The table covers 10 crystals that contain boron. Their formation energy, elastic constant C33 and longitudinal speed of sound were obtained from calculations with PET-OMat-S in UPET 0.3.1.

| crystal | structure | formation energy (eV/atom) | C33 (GPa) | longitudinal speed of sound (km/s) |
|---|---|---|---|---|
| B3BiSbAs | P3m1 | 0.495 | 220.40 | 5.376 |
| BSb | wurtzite | 0.389 | 239.17 | 5.913 |
| WB2 | P6/mmm | -0.064 | 267.62 | 5.716 |
| AlBP2 | R3m | -0.231 | 272.49 | 8.755 |
| Co3B | P-3m1 | 0.042 | 339.40 | 5.866 |
| TiB | I4_1/amd | -0.807 | 384.73 | 9.521 |
| NbB2 | P6/mmm | -0.689 | 407.50 | 8.871 |
| Ta2NbB2 | P4/mbm | -0.647 | 430.24 | 6.110 |
| TaNb2B2 | P4/mbm | -0.646 | 434.53 | 6.872 |
| GaBN2 | R3m | -0.476 | 622.07 | 8.706 |

Where the formation energy is higher, the elastic constant C33 is usually lower. GaBN2 has a higher formation energy than TiB, -0.476 eV/atom against -0.807 eV/atom, but a higher elastic constant C33, 622.07 GPa against 384.73 GPa. This runs against the trend. GaBN2 has the highest elastic constant C33 in the table (622.07 GPa), and B3BiSbAs has the lowest elastic constant C33 (220.40 GPa).